Lattice parameter a, bulk modulus and Debye temperature of crystals with the rock-salt structure

Below are 12 crystals with the rock-salt structure. For each, the lattice parameter a, bulk modulus and Debye temperature are given. The values come from r2SCAN calculations in the unnamed code.

\begin{tabular}{lrrr}
\hline
crystal & a (Å) & bulk modulus (GPa) & elastic Debye temperature (K) \\
\hline
MgO & 4.20 & 166.8 & 955.7 \\
VN & 4.10 & 338.4 & 858.1 \\
ZrC & 4.71 & 230.8 & 715.5 \\
NbP & 5.07 & 177.2 & 491.3 \\
LaN & 5.31 & 131.2 & 405.6 \\
MgSe & 5.47 & 66.3 & 401.4 \\
ThC & 5.36 & 138.2 & 335.0 \\
SnAs & 5.75 & 72.5 & 267.7 \\
InAs & 5.68 & 72.4 & 254.2 \\
LaSb & 6.56 & 55.4 & 233.0 \\
SnSb & 6.14 & 57.7 & 229.3 \\
PbTe & 6.54 & 42.1 & 183.4 \\
\hline
\end{tabular}

There is a negative tendency. Where the Debye temperature is higher, the lattice parameter a is mostly smaller. An exception: MgO has a higher Debye temperature than VN (955.7 K against 858.1 K). Its lattice parameter a is larger all the same (4.20 Å against 4.10 Å). The highest Debye temperature belongs to MgO, at 955.7 K. The lowest Debye temperature belongs to PbTe, at 183.4 K.